# Table of shear modulus and formation energy, crystals of space group P6_3/mmc

For 10 crystals of space group P6_3/mmc I calculated shear modulus and formation energy with SevenNet-0. The runs were done in SevenNet, and the results are in the table.

```
crystal,shear modulus (GPa),formation energy (eV/atom)
Zn3Al,12.5,0.0165
V2Mo,25.9,-0.0374
Ni2AuSn3,22.9,-0.2674
TaC,48.4,-0.4371
Zr2GaC,42.1,-0.7557
CaAgAs,19.7,-0.7673
Hf2GaC,50.5,-0.7856
BaTiTe3,3.3,-1.1571
LaCuO2,23.8,-2.3718
KLaO2,26.8,-2.4967
```

Formation energy ranges from -2.4967 eV/atom for KLaO2 to 0.0165 eV/atom for Zn3Al. Formation energy and shear modulus show no clear relation in this table. Zr2GaC and CaAgAs have nearly the same formation energy (-0.7557 eV/atom and -0.7673 eV/atom) but clearly different shear modulus (42.1 GPa and 19.7 GPa).